For 10 films that contain silicon, we collect here the mean nearest-neighbour distance and work function as obtained from PBE calculations carried out in CP2K 2026.2.

```json
[
  {"crystal": "CoNiSi2(100)", "crystal structure": "P2_1", "film": "4.4 Å", "mean nearest-neighbour distance (Å)": 2.292, "work function (eV)": 4.73},
  {"crystal": "CoNiSi(001)", "crystal structure": "Pnma", "film": "10.5 Å", "mean nearest-neighbour distance (Å)": 2.297, "work function (eV)": 4.54},
  {"crystal": "Si2As3P5(11-20)", "crystal structure": "–", "film": "9 Å, Si at the surface", "mean nearest-neighbour distance (Å)": 2.315, "work function (eV)": 5.10},
  {"crystal": "VNi2RuSi4(110)", "crystal structure": "–", "film": "8 Å, V at the surface", "mean nearest-neighbour distance (Å)": 2.434, "work function (eV)": 4.50},
  {"crystal": "MoSi2(0001)", "crystal structure": "P6_222", "film": "8.8 Å", "mean nearest-neighbour distance (Å)": 2.501, "work function (eV)": 4.16},
  {"crystal": "WSiGe(110)", "crystal structure": "–", "film": "9 Å, Ge at the surface", "mean nearest-neighbour distance (Å)": 2.560, "work function (eV)": 4.43},
  {"crystal": "ZrSi(001)", "crystal structure": "Cmcm", "film": "5.7 Å", "mean nearest-neighbour distance (Å)": 2.562, "work function (eV)": 3.83},
  {"crystal": "MoSiGe(010)", "crystal structure": "Cmmm", "film": "8.1 Å", "mean nearest-neighbour distance (Å)": 2.564, "work function (eV)": 4.52},
  {"crystal": "PdW2Si2Ge(001)", "crystal structure": "–", "film": "12 Å, Pd at the surface", "mean nearest-neighbour distance (Å)": 2.603, "work function (eV)": 4.51},
  {"crystal": "CaSiGe(11-20)", "crystal structure": "R3m", "film": "5.9 Å", "mean nearest-neighbour distance (Å)": 2.641, "work function (eV)": 3.66}
]
```

On the whole, the work function is smaller where the mean nearest-neighbour distance is larger, although the trend is not strict. Not every pair follows this pattern. Although MoSiGe(010) has a larger mean nearest-neighbour distance than MoSi2(0001), 2.564 Å versus 2.501 Å, its work function of 4.52 eV is larger than that of MoSi2(0001), which is 4.16 eV. Of all entries, CaSiGe(11-20) shows the largest mean nearest-neighbour distance and CoNiSi2(100) the smallest.